Using LAMMPS, we computed the maximum shift of a host atom and outward shift of the neighbours of 15 point defects in crystals that contain germanium at the rigid-ion Morse level. The results are listed in the table.

| crystal | crystal structure | defect | max. shift of a host atom (Å) | mean outward shift of neighbours (Å) |
|---|---|---|---|---|
| SiGe3O8 | P2/m | Si-on-Ge antisite (site 2 of 2), cell of 48 atoms | 0.044 | -0.04 |
| MgCoGeO4 | Imma | Mg-on-Co antisite, cell of 28 atoms | 0.004 | 0.00 |
| SiGeO4 | P-42_1m | Si-on-Ge antisite, cell of 24 atoms | 0.049 | -0.04 |
| Zr3GeO8 | I-42m | Zr-on-Ge antisite, cell of 48 atoms | 0.276 | 0.27 |
| Si2GeSnO8 | Pm | Ge-on-Si antisite (site 2 of 2), cell of 48 atoms | 0.091 | 0.04 |
| SiGe2SnO8 | Cmmm | Sn-on-Ge antisite, cell of 24 atoms | 0.119 | 0.10 |
| MgZnGe2O6 | Pmc2_1 | Mg-on-Zn antisite, cell of 40 atoms | 0.021 | 0.02 |
| Si3GeO8 | P2/m | Ge-on-Si antisite (site 2 of 2), cell of 72 atoms | 0.045 | 0.04 |
| ZrGeO4 | I4_1/a | Ge-on-Zr antisite, cell of 24 atoms | 0.170 | -0.04 |
| SiGeSn2O8 | Pm | Sn-on-Ge antisite, cell of 48 atoms | 0.237 | 0.12 |
| BaSrZrGeO6 | F-43m | Sr-on-Ba antisite, cell of 40 atoms | 0.024 | -0.02 |
| GeSnO4 | Cmmm | Ge-on-Sn antisite, cell of 24 atoms | 0.125 | -0.10 |
| GeSn3O8 | Cmmm | Ge-on-Sn antisite (site 1 of 2), cell of 48 atoms | 0.116 | -0.11 |
| BaSrGe2O6 | P4/mmm | Sr-on-Ba antisite, cell of 40 atoms | 0.035 | -0.03 |
| Si2GeO6 | C2 | Si-on-Ge antisite, cell of 36 atoms | 0.133 | -0.10 |

We find no evident connection between the maximum shift of a host atom and the outward shift of the neighbours for this set of crystals. The 3 crystals that contain zirconium have a mean maximum shift of a host atom of 0.157 Å, compared with 0.085 Å for the remaining crystals.